## Calculated mean nearest-neighbour distance, band gap and ionisation energy for films that contain arsenic

This entry gives mean nearest-neighbour distance, band gap and ionisation energy for 10 films that contain arsenic. The values come from PBEsol calculations in VASP 6.6.1.

```json
[
  {"crystal": "In2SbAs(110)", "crystal structure": "–", "film": "9 Å, As at the surface", "mean nearest-neighbour distance (Å)": 2.6990, "band gap (eV)": 0.63, "ionisation energy (eV)": 4.7},
  {"crystal": "In3As2P(100)", "crystal structure": "Imm2", "film": "4.3 Å", "mean nearest-neighbour distance (Å)": 2.5307, "band gap (eV)": 1.58, "ionisation energy (eV)": 5.2},
  {"crystal": "Ga3Sb2As(100)", "crystal structure": "I-4m2", "film": "4.2 Å", "mean nearest-neighbour distance (Å)": 2.5143, "band gap (eV)": 0.74, "ionisation energy (eV)": 4.8},
  {"crystal": "ZnSnAs2(110)", "crystal structure": "I-42d", "film": "10.3 Å", "mean nearest-neighbour distance (Å)": 2.4845, "band gap (eV)": 0.25, "ionisation energy (eV)": 4.9},
  {"crystal": "Al2GaAs3(010)", "crystal structure": "Imm2", "film": "12.1 Å", "mean nearest-neighbour distance (Å)": 2.4460, "band gap (eV)": 0.92, "ionisation energy (eV)": 5.2},
  {"crystal": "Al2AsP(010)", "crystal structure": "Pmc2_1", "film": "6.8 Å", "mean nearest-neighbour distance (Å)": 2.3783, "band gap (eV)": 1.35, "ionisation energy (eV)": 5.4},
  {"crystal": "Ga2AsP(100)", "crystal structure": "P-4m2", "film": "9.8 Å", "mean nearest-neighbour distance (Å)": 2.3737, "band gap (eV)": 0.69, "ionisation energy (eV)": 5.0},
  {"crystal": "In3AsPN(100)", "crystal structure": "Imm2", "film": "4.0 Å", "mean nearest-neighbour distance (Å)": 2.3050, "band gap (eV)": 0.37, "ionisation energy (eV)": 4.7},
  {"crystal": "B3AsP2(110)", "crystal structure": "–", "film": "10 Å, As at the surface", "mean nearest-neighbour distance (Å)": 1.9351, "band gap (eV)": 0.39, "ionisation energy (eV)": 5.2},
  {"crystal": "MgAs2O6(100)", "crystal structure": "P4_2/mnm", "film": "4.5 Å", "mean nearest-neighbour distance (Å)": 1.7792, "band gap (eV)": 2.52, "ionisation energy (eV)": 8.4}
]
```

- The largest band gap is that of MgAs2O6(100), at 2.52 eV. The smallest band gap is that of ZnSnAs2(110), at 0.25 eV.
- A larger band gap mostly goes with a higher ionisation energy in this table.
- Ga3Sb2As(100) goes against this: its band gap is larger than that of B3AsP2(110) (0.74 eV against 0.39 eV), yet its ionisation energy is lower (4.8 eV against 5.2 eV).